## Crystals of three elements: density of states near the Fermi level and formation energy

We calculated density of states near the Fermi level and formation energy for 10 crystals of three elements. The method was PBEsol. The program was Quantum ESPRESSO. The results are listed below. The column of mean atomic mass comes from the chemical formula alone.

\begin{tabular}{lrrrr}
\hline
crystal & structure & DOS within 0.2 eV of the Fermi level (states/eV per atom) & mean atomic mass (u) & formation energy (eV/atom) \\
\hline
Ge2SnPb & R3m & 0.11 & 117.79 & 0.16 \\
Ga3BSb4 & R3m & 0.04 & 88.38 & 0.12 \\
NbWMo & Fmm2 & 0.48 & 124.23 & -0.07 \\
ZnSiAs2 & R3m & 0.16 & 60.83 & -0.07 \\
Hg2AsCl & R3m & 0.17 & 127.89 & -0.15 \\
Al4Cu5Ir & C2/m & 0.36 & 61.79 & -0.24 \\
Cr3GaB4 & Pmmm & 0.55 & 33.62 & -0.40 \\
Sc2ZnSi & P4/mmm & 0.68 & 45.84 & -0.51 \\
TiPdSi2 & P2\_1/m & 0.34 & 52.61 & -0.56 \\
ZrCo2Si2 & I4/mmm & 0.50 & 53.05 & -0.87 \\
\hline
\end{tabular}

Crystals with a higher formation energy mostly have a lower density of states near the Fermi level. Compare NbWMo with TiPdSi2. The formation energy of NbWMo, -0.07 eV/atom, is higher than the -0.56 eV/atom of TiPdSi2. The density of states near the Fermi level of NbWMo, 0.48 states/eV per atom, is higher than the 0.34 states/eV per atom of TiPdSi2. This goes against the tendency. The density of states near the Fermi level ranges from 0.04 states/eV per atom for Ga3BSb4 to 0.68 states/eV per atom for Sc2ZnSi.